For 7 crystals of space group R3 that contain selenium, the table reports density and lattice parameter a as obtained from calculations with vdW-DF-cx. These calculations were carried out in SIESTA 5.4.2.

```json
[
  {"crystal": "GaIn3Se6", "density (g/cm³)": 5.820, "a (Å)": 6.8939},
  {"crystal": "Mg2HfGeSe6", "density (g/cm³)": 5.378, "a (Å)": 6.7327},
  {"crystal": "Sc2GaInSe6", "density (g/cm³)": 5.157, "a (Å)": 6.7757},
  {"crystal": "Mg2GeSnSe6", "density (g/cm³)": 4.886, "a (Å)": 6.8040},
  {"crystal": "Mg2TiGeSe6", "density (g/cm³)": 4.636, "a (Å)": 6.6373},
  {"crystal": "Mg2SiGeSe6", "density (g/cm³)": 4.594, "a (Å)": 6.5718},
  {"crystal": "GaAsP2Se6", "density (g/cm³)": 4.528, "a (Å)": 6.6480}
]
```

The lattice parameter a ranges from 6.5718 Å for Mg2SiGeSe6 to 6.8939 Å for GaIn3Se6. Where the lattice parameter a is larger, the density is usually higher as well. The trend does not hold for Mg2GeSnSe6 relative to Mg2HfGeSe6. The lattice parameter a is larger for Mg2GeSnSe6 (6.8040 Å) than for Mg2HfGeSe6 (6.7327 Å). The density of Mg2GeSnSe6 (4.886 g/cm³) is nonetheless lower than that of Mg2HfGeSe6 (5.378 g/cm³).